Listed below are the minimum direct gap and effective hole mass of 11 single layers, as calculated with PBEsol in FLEUR MaX-R8.1. The atomic positions and cell shapes were relaxed with PBE first.

```
crystal    minimum direct gap (eV)  hole mass (mₑ)
HfTiS4                        0.43            0.19
ZrHfTiS6                      1.07            0.21
ZrHf2TiS8                     0.64            0.22
HfS2                          1.99            0.25
ZrTiPtS6                      1.18            0.43
PtTe2                         1.03            0.49
MgCl2                         5.91            0.99
ZnCl2                         4.40            1.08
GaN                           2.49            1.21
PtO2                          2.13            2.45
In2SeS                        1.54            4.40
```

The largest minimum direct gap in the table belongs to MgCl2, with 5.91 eV, and the smallest to HfTiS4, with 0.43 eV. In most cases, the crystal with the larger minimum direct gap also has the larger effective hole mass. MgCl2 and In2SeS go against this tendency. With a minimum direct gap of 5.91 eV, MgCl2 is above In2SeS (1.54 eV), while the effective hole mass of MgCl2, 0.99 mₑ, is smaller than that of In2SeS, 4.40 mₑ. Among the entries, 6 crystals contain sulfur. Their minimum direct gap averages 1.14 eV, and that of the other crystals 3.19 eV.